# Table of density, lattice parameter c and mean nearest-neighbour distance for crystals of space group Cm

The table lists the calculated density, lattice parameter c and mean nearest-neighbour distance of 7 crystals of space group Cm, obtained with r2SCAN+D4 in VASP. Unlike the other quantities, the mean atomic mass is taken from the formula rather than calculated.

```
crystal        density (g/cm³)  mean atomic mass (u)  c (Å)  mean nearest-neighbour distance (Å)
GaSb3Te2Se2S2              5.5                 91.23  7.334                                2.646
Al5GaAs5P                  3.8                 50.85  7.949                                2.421
Al5SbAs5P                  3.9                 55.19  7.985                                2.444
Al4SbN3                    3.8                 33.96  6.428                                1.964
Si2TeS3                    2.8                 46.66  5.638                                2.196
Al4PN3                     3.0                 22.62  5.682                                1.952
Al4AsN3                    3.6                 28.11  5.735                                1.965
```

The lattice parameter c broadly follows the density: crystals whose density is higher mostly have a larger lattice parameter c. Although the density of GaSb3Te2Se2S2 is higher than that of Al5GaAs5P (5.5 g/cm³ against 3.8 g/cm³), its lattice parameter c is smaller (7.334 Å against 7.949 Å). The largest lattice parameter c, 7.985 Å, belongs to Al5SbAs5P, the smallest, 5.638 Å, to Si2TeS3. Crystals that contain nitrogen, 3 in number, average a lattice parameter c of 5.948 Å, the others 7.226 Å.

Some of these crystals exist only on paper, and calculations of this kind cannot show whether all of them can be made.